**Crystals that contain zinc, calculated Fermi velocity and density of states near the Fermi level**

For 12 crystals that contain zinc, the Fermi velocity and density of states near the Fermi level were calculated with r2SCAN using GPAW 26.7.0. The results are given below. Structural relaxation preceded these calculations and was carried out with PBEsol. Unlike the other columns, the mean atomic mass follows directly from the formula.

```
crystal	mean Fermi velocity (×10⁵ m/s)	mean atomic mass (u)	DOS within 0.2 eV of the Fermi level (states/eV per atom)
TiZn2Ni (Heusler)	3.0	59.3	0.471
MgZn2Ag (Heusler)	13.3	65.7	0.220
Zn2TeS (P4/mmm)	5.8	72.6	0.218
Zr2Zn (I4/mmm)	3.5	82.6	0.951
ZnAg (CsCl type)	14.8	86.6	0.230
Zn2CdAg (Heusler)	16.8	87.8	0.165
MnZnTe2 (R-3m)	5.4	93.9	0.434
ZnCoTe2 (R-3m)	5.3	94.9	0.446
ZnTe (NiAs type)	5.5	96.5	0.230
LaZn (CsCl type)	4.4	102.1	0.951
ZnPt (P4/mmm)	12.3	130.2	0.204
ZnPt3 (Cu3Au type)	4.7	162.7	0.829
```

The density of states near the Fermi level is mostly lower where the Fermi velocity is higher, though not in every case. The tendency does not hold for ZnAg and Zn2TeS. The Fermi velocity of ZnAg is higher, 14.8 ×10⁵ m/s against 5.8 ×10⁵ m/s, but its density of states near the Fermi level, 0.230 states/eV per atom, is higher than that of Zn2TeS, 0.218 states/eV per atom. The mean density of states near the Fermi level is 0.205 states/eV per atom among the 3 crystals that contain silver and 0.526 states/eV per atom among the others.